The table lists the minimum optical phonon frequency, elastic constant C33 and elastic constant C12 of 8 crystals of space group P4/mmm, as calculated with PBEsol in GPAW.

\begin{tabular}{lrrr}
\hline
crystal & min. optical phonon at Γ (cm⁻¹) & C33 (GPa) & C12 (GPa) \\
\hline
ZrNbC2 & 221.98 & 627.4 & 188 \\
V3Mo & 204.91 & 318.8 & 217 \\
TiAl5Rh & 162.72 & 219.6 & 51 \\
TiTaAl2 & 132.91 & 209.3 & 53 \\
AgMo & 129.53 & 261.1 & 97 \\
Ta2CuW & 102.03 & 308.1 & 207 \\
Rb4HCl3 & 27.72 & 36.6 & 16 \\
InTlI2 & 17.68 & 39.4 & 16 \\
\hline
\end{tabular}

As a general tendency, the elastic constant C33 is higher where the elastic constant C12 is higher. The tendency does not hold for every pair. For V3Mo, the elastic constant C12 is higher than for ZrNbC2 (217 GPa and 188 GPa), but the elastic constant C33 is lower (318.8 GPa and 627.4 GPa).